Using SevenNet 0.13.0 with SevenNet-0, we calculated the elastic constant C12 and Young's modulus of 8 crystals of two elements. The table summarises these values.

\begin{tabular}{lrr}
\hline
crystal & C12 (GPa) & Young's modulus (GPa) \\
\hline
MgS (wurtzite) & 41 & 55.7 \\
WSi2 (I4/mmm) & 163 & 176.5 \\
Y2S3 (P-3m1) & 67 & 49.5 \\
BaZn (CsCl type) & 13 & 21.6 \\
Tl2O3 (R-3c) & 110 & 81.6 \\
Zr3Ga (Cu3Au type) & 92 & 41.3 \\
CoSi (P2\_13) & 145 & 251.0 \\
Si9Ge (R3m) & 61 & 117.5 \\
\hline
\end{tabular}

The elastic constant C12 ranges from 13 GPa for BaZn up to 163 GPa for WSi2. Crystals with a higher Young's modulus mostly have a higher elastic constant C12 as well, although this is a tendency rather than a strict rule. An exception appears with MgS and Zr3Ga. The elastic constant C12 of MgS is lower (41 GPa, against 92 GPa for Zr3Ga), even though MgS has the higher Young's modulus (55.7 GPa, against 41.3 GPa). For the 3 crystals that contain silicon, the mean elastic constant C12 comes to 123 GPa. The remaining crystals average 65 GPa.